### Crystals of space group P4/mmm that contain nitrogen: transverse speed of sound, lattice parameter a, elastic constant C13 and density

Here the transverse speed of sound, lattice parameter a, elastic constant C13 and density of 7 crystals of space group P4/mmm that contain nitrogen are shown. Each value was calculated in GPAW 26.7.0, with PBE as the method.

```
crystal,transverse speed of sound (km/s),a (Å),C13 (GPa),density (g/cm³)
HfCrN2,4.0,3.1250,98.9,10.0
HfTiN2,4.2,3.1346,109.2,9.7
ZrCrN2,4.8,3.1380,98.2,6.6
Sc3InN4,5.0,3.2159,114.5,5.4
YScN2,5.1,3.3419,89.7,5.1
ZrTiN2,5.1,3.1470,114.7,6.3
ScAlN2,6.4,3.0591,130.1,4.1
```

The highest transverse speed of sound in the table is found for ScAlN2 (6.4 km/s), and the lowest transverse speed of sound for HfCrN2 (4.0 km/s). As a rule, crystals with a higher density are seen to have a lower transverse speed of sound, although there are exceptions. Not all crystals follow the trend, as ZrTiN2 and Sc3InN4 show. The density is higher for ZrTiN2 (6.3 g/cm³ versus 5.4 g/cm³), but the transverse speed of sound of ZrTiN2, 5.1 km/s, is higher than that of Sc3InN4, 5.0 km/s. The table can be split into the 3 crystals that contain scandium and the rest. The mean transverse speed of sound is 5.5 km/s for the first group and 4.5 km/s for the second.